Calculated mean nearest-neighbour distance, formation energy and density of crystals of four elements

The values below are calculated, not measured. They give the mean nearest-neighbour distance, formation energy and density of 10 crystals of four elements, from PBE runs in VASP. Unlike the other columns, the mean atomic mass follows directly from the formula.

| crystal | structure | mean nearest-neighbour distance (Å) | formation energy (eV/atom) | density (g/cm³) | mean atomic mass (u) |
|---|---|---|---|---|---|
| TaVSnC | Pmm2 | 2.186 | 0.7421 | 8.61 | 90.7 |
| Hf2Ti2MoN5 | R3m | 2.182 | -1.3975 | 9.73 | 61.9 |
| ZnCdSnO4 | Pmma | 2.061 | -1.4095 | 6.37 | 51.5 |
| Al5GaAs5P | P3m1 | 2.628 | -0.2137 | 4.58 | 50.9 |
| Sr2TiRuO6 | I4/m | 2.111 | -2.5036 | 5.67 | 42.0 |
| Y2MnCoO6 | P-6m2 | 1.981 | -2.4314 | 5.16 | 38.8 |
| RbLiSO | P3m1 | 2.131 | -0.9772 | 2.48 | 35.1 |
| KNaNb2O6 | R3m | 2.048 | -2.5450 | 4.37 | 34.4 |
| VAlSi2S2 | P4mm | 2.479 | -0.2892 | 3.68 | 33.0 |
| Sc2GaBN4 | Aem2 | 1.777 | -1.0855 | 4.31 | 28.3 |

The mean nearest-neighbour distance ranges from 1.777 Å for Sc2GaBN4 to 2.628 Å for Al5GaAs5P. Crystals with a larger mean nearest-neighbour distance mostly have a higher formation energy as well. There are exceptions. Among the departures from this tendency is Sr2TiRuO6. Its mean nearest-neighbour distance of 2.111 Å exceeds the 1.777 Å of Sc2GaBN4, whereas its formation energy (-2.5036 eV/atom) is lower than the -1.0855 eV/atom found for Sc2GaBN4. TaVSnC and Hf2Ti2MoN5 are close in mean nearest-neighbour distance, with 2.186 Å and 2.182 Å. In formation energy they are far apart, at 0.7421 eV/atom and -1.3975 eV/atom.